**Worked example: density and mean nearest-neighbour distance of crystals that contain indium**

The table holds calculated density and mean nearest-neighbour distance for 15 crystals that contain indium. The method was GFN1-xTB, and the program was tblite 0.8.0. The mean atomic mass needs no calculation of the crystal. The formula is enough.

```
crystal,density (g/cm³),mean nearest-neighbour distance (Å),mean atomic mass (u)
In4BiP3 (P-43m),5.27,2.6684,95.15
In3TlAs4 (P3m1),6.12,2.6385,106.07
In4SbAs2P (P3m1),5.43,2.6354,95.23
In5SbP4 (R3m),4.88,2.5991,81.98
GaIn4As2P3 (R3m),4.94,2.5388,77.18
Ga3In4As7 (R3m),5.51,2.5318,85.21
Ga2In3As3P2 (R3m),5.06,2.5099,77.06
Al3In2As5 (R3m),4.82,2.4603,68.52
Ga2InAsP2 (Imm2),4.56,2.4564,65.19
Ga3In2P5 (R3m),4.16,2.4456,59.37
Ga3InP4 (Cm),4.01,2.4441,55.99
AlInAsP (P3m1),4.36,2.4438,61.92
Al3InAs2P2 (P3m1),3.73,2.4226,50.94
Al3In2As3P2 (Imm2),4.27,2.4136,59.73
Al2Ga3InAs4P2 (P1),4.45,2.4110,61.63
```

There is a trend. A larger mean nearest-neighbour distance tends to go with a higher mean atomic mass. Compare Ga3InP4 and Al2Ga3InAs4P2. The mean nearest-neighbour distance is larger for Ga3InP4, 2.4441 Å against 2.4110 Å. Still, the mean atomic mass of Ga3InP4 is lower, 55.99 u against 61.63 u. The tendency fails for Ga3In2P5 and AlInAsP too. For Ga3In2P5, the mean nearest-neighbour distance is 2.4456 Å. For AlInAsP, it is 2.4438 Å. So Ga3In2P5 has the larger mean nearest-neighbour distance. But the mean atomic mass of Ga3In2P5 is 59.37 u, and that of AlInAsP is 61.92 u. The mean atomic mass of Ga3In2P5 is therefore lower. In4BiP3 has the largest mean nearest-neighbour distance in the table, 2.6684 Å. The smallest mean nearest-neighbour distance belongs to Al2Ga3InAs4P2, with 2.4110 Å.